**Crystals that contain molybdenum: volume per atom and maximum zone-centre phonon frequency without LO shift**

For 15 crystals that contain molybdenum, we collect here the volume per atom and maximum zone-centre phonon frequency without LO shift as obtained from SevenNet-l3i5 calculations carried out in SevenNet.

```
crystal         structure  volume per atom (Å³)  max. phonon at Γ, no LO shift (cm⁻¹)
HfVMo2               P2/m                 16.62                                   237
Co2RuMo            P4/mmm                 12.54                                   239
AlNiWMo             F-43m                 14.38                                   252
CoNiMo2              Pmmm                 13.09                                   255
MoGe2              I4/mmm                 15.43                                   263
TiAlWMo             F-43m                 15.68                                   315
MoSi2              P6_222                 13.56                                   329
NiMoSi       half-Heusler                 14.61                                   412
Ni3Pt2MoSi6          P4mm                 13.24                                   445
CrMoN2             P4/mmm                  9.53                                   487
FeNiMo4B4            C2/m                 10.41                                   585
Ti2Cr2MoN5            R3m                  9.40                                   610
RuMoN2               P3m1                 10.54                                   618
ZrTiMo2C4            C2/m                 11.01                                   720
HfMo2CN2           I4/mmm                 11.08                                   862
```

Among these crystals, HfMo2CN2 has the highest maximum zone-centre phonon frequency without LO shift, at 862 cm⁻¹, while HfVMo2 has the lowest, at 237 cm⁻¹. Crystals with a higher maximum zone-centre phonon frequency without LO shift tend to have a smaller volume per atom.

An example of an exception is provided by NiMoSi and Co2RuMo. The maximum zone-centre phonon frequency without LO shift is higher for NiMoSi (412 cm⁻¹) than for Co2RuMo (239 cm⁻¹), but the volume per atom is larger for NiMoSi, at 14.61 Å³ against 12.54 Å³. Likewise, HfMo2CN2 has a higher maximum zone-centre phonon frequency without LO shift than CrMoN2 (862 cm⁻¹ and 487 cm⁻¹, respectively), but the volume per atom of HfMo2CN2 is larger: 11.08 Å³, compared with 9.53 Å³ for CrMoN2. Consider HfVMo2 and Co2RuMo: their maximum zone-centre phonon frequencies without LO shift nearly coincide (237 cm⁻¹ and 239 cm⁻¹), whereas the volume per atom is 16.62 Å³ for the former and 12.54 Å³ for the latter. If we separate the 4 crystals that contain nitrogen from the rest, their mean maximum zone-centre phonon frequency without LO shift is 644 cm⁻¹, against 368 cm⁻¹ for the others.

The calculations leave open whether all of these crystals can be made. Several exist, so far, only on paper.